Values of volume per atom and density are given for 12 crystals of space group F-43m. They were obtained from PBE calculations run in the unnamed code. The column of mean atomic mass is obtained directly from the composition.

```
crystal  volume per atom (Å³)  mean atomic mass (u)  density (g/cm³)
YGeF5                   16.36                  36.6              3.7
RhH6                     6.80                  15.6              3.8
La5N                    32.13                 118.1              6.1
Al5H                    19.56                  22.7              1.9
ScPdC4                  10.61                  33.2              5.2
AuBiCl4                 23.31                  91.3              6.5
LiIrP4                  14.53                  53.8              6.2
AlSbSe4                 23.05                  77.4              5.6
CsBaPd4                 22.47                 116.0              8.6
Cr5Ru                   12.23                  60.2              8.2
Ca2Cu5                  25.73                  56.8              3.7
HfS4                    19.70                  61.3              5.2
```

A higher mean atomic mass mostly goes with a larger volume per atom in these crystals. An exception is CsBaPd4: its mean atomic mass is higher than that of Ca2Cu5 (116.0 u against 56.8 u), yet its volume per atom is smaller (22.47 Å³ against 25.73 Å³). Comparison of Cr5Ru with Al5H gives a further exception. For mean atomic mass, Cr5Ru gives 60.2 u and Al5H gives 22.7 u, so Cr5Ru has the higher mean atomic mass. For volume per atom, Cr5Ru gives 12.23 Å³ and Al5H gives 19.56 Å³, so the volume per atom of Cr5Ru is smaller. La5N has the largest volume per atom in the table, 32.13 Å³. The smallest is that of RhH6, 6.80 Å³.